The table below lists the calculated distance to the site's neighbours and substitution energy of 8 point defects in crystals that contain zinc. All values were obtained with SevenNet-0 in SevenNet.

```
crystal    crystal structure                      defect  mean distance to neighbours (Å)  substitution energy (eV)
ZnS                   P6_3mc  Mo-doped, cell of 48 atoms                             2.39                      2.31
ZnHgTeSe                Pmm2  Bi-doped, cell of 32 atoms                             2.77                      0.85
ZnSiP2                   R3m  Ge-doped, cell of 28 atoms                             2.43                      0.79
MgZnSe2                  R3m  Ga-doped, cell of 28 atoms                             2.50                      0.26
ZnCdSi2P4                I-4  Au-doped, cell of 40 atoms                             2.44                      0.23
ZnO                 wurtzite   F-doped, cell of 36 atoms                             2.21                     −0.05
MgZnO2                    Pm  Li-doped, cell of 24 atoms                             2.17                     −0.50
InGaZnO4                 R3m  Al-doped, cell of 49 atoms                             1.83                     −3.30
```

The substitution energy and the distance to the site's neighbours tend to rise together: a higher substitution energy usually comes with a larger distance to the site's neighbours. An exception is found in Mo-doped ZnS and Ga-doped MgZnSe2. The substitution energy is 2.31 eV for Mo-doped ZnS and 0.26 eV for Ga-doped MgZnSe2, so Mo-doped ZnS has the higher substitution energy, while its distance to the site's neighbours, 2.39 Å, is smaller than that of Ga-doped MgZnSe2, 2.50 Å. All defects considered are neutral. Their energies are given for atoms exchanged with the pure elements.